Computed surface energy, mean nearest-neighbour distance and density of states near the Fermi level of films with (11-20) faces

All values in the table come from r2SCAN calculations in VASP, and they cover the surface energy, mean nearest-neighbour distance and density of states near the Fermi level of 10 films with (11-20) faces.

| crystal | crystal structure | film | surface energy (J/m²) | mean nearest-neighbour distance (Å) | DOS within 0.2 eV of the Fermi level (states/eV per atom) |
|---|---|---|---|---|---|
| Lu(11-20) | hcp | 8.6 Å | 1.2 | 3.332 | 1.8 |
| Ba2N(11-20) | R-3m | 5.9 Å | 0.4 | 2.480 | 0.6 |
| CuIr(11-20) | R-3m | 6.7 Å | 2.5 | 2.551 | 1.3 |
| Ta2C(11-20) | CdI2 type | 6.2 Å | 3.8 | 2.119 | 0.9 |
| YB2(11-20) | P6/mmm | 8.2 Å | 2.1 | 2.048 | 0.3 |
| TiMoC2(11-20) | R-3m | 6.1 Å | 3.1 | 2.050 | 0.5 |
| ZrTi2(11-20) | P-6m2 | 9.4 Å | 2.0 | 2.777 | 1.5 |
| CaSi2(11-20) | R-3m | 3.8 Å | 1.0 | 2.475 | 0.3 |
| Ni2BiAs(11-20) | P-6m2 | 5.7 Å | 0.9 | 2.414 | 0.7 |
| Nb2C(11-20) | CdI2 type | 7.8 Å | 3.1 | 2.118 | 0.6 |

Crystals with a larger mean nearest-neighbour distance mostly have a higher density of states near the Fermi level as well, though not in every case. CaSi2(11-20) doesn't follow this. Its mean nearest-neighbour distance is larger than that of Nb2C(11-20) (2.475 Å against 2.118 Å), yet its density of states near the Fermi level, 0.3 states/eV per atom, is lower than the 0.6 states/eV per atom of Nb2C(11-20).